### Crystals of space group P1: volume per atom, density and band gap

We ran PBEsol calculations in the unnamed code for 12 crystals of space group P1. The table shows the resulting volume per atom, density and band gap. The mean atomic mass is taken from the formula. It is not a result of the calculations.

\begin{tabular}{lrrrr}
\hline
crystal & volume per atom (Å³) & density (g/cm³) & band gap (eV) & mean atomic mass (u) \\
\hline
Li8Se3SO16 & 12.720 & 2.71 & 4.226 & 21 \\
Ti3GeN4O2 & 15.817 & 3.19 & 2.248 & 30 \\
Ge2SeS3 & 26.501 & 3.35 & 1.907 & 53 \\
Mg4AlIn3P4O20 & 13.445 & 3.52 & 3.303 & 29 \\
SiGe3N4O2 & 13.348 & 4.16 & 3.235 & 33 \\
AlGaIn2AsP3 & 23.342 & 4.39 & 0.880 & 62 \\
AlGa4InAs3P3 & 22.219 & 4.60 & 0.874 & 62 \\
GaAg2BSeS3 & 18.889 & 5.18 & 1.394 & 59 \\
LuScSiGeO7 & 12.395 & 5.27 & 4.505 & 39 \\
GaAg2BTe3Se & 25.216 & 6.24 & 0.690 & 95 \\
Mg2In3Cd3 & 22.245 & 6.81 & 0.000 & 91 \\
HfZn3AlGa2 & 17.465 & 7.35 & 0.000 & 77 \\
\hline
\end{tabular}

Crystals with a larger band gap tend to have a smaller volume per atom. Not all crystals follow it. Ge2SeS3 has a larger band gap than HfZn3AlGa2, 1.907 eV versus 0.000 eV. Its volume per atom, however, is larger: 26.501 Å³ versus 17.465 Å³. LuScSiGeO7 has the smallest volume per atom of all entries. Ge2SeS3 has the largest volume per atom. 5 crystals in the table contain oxygen. Their mean volume per atom is 13.545 Å³. For the others, the mean is 22.268 Å³.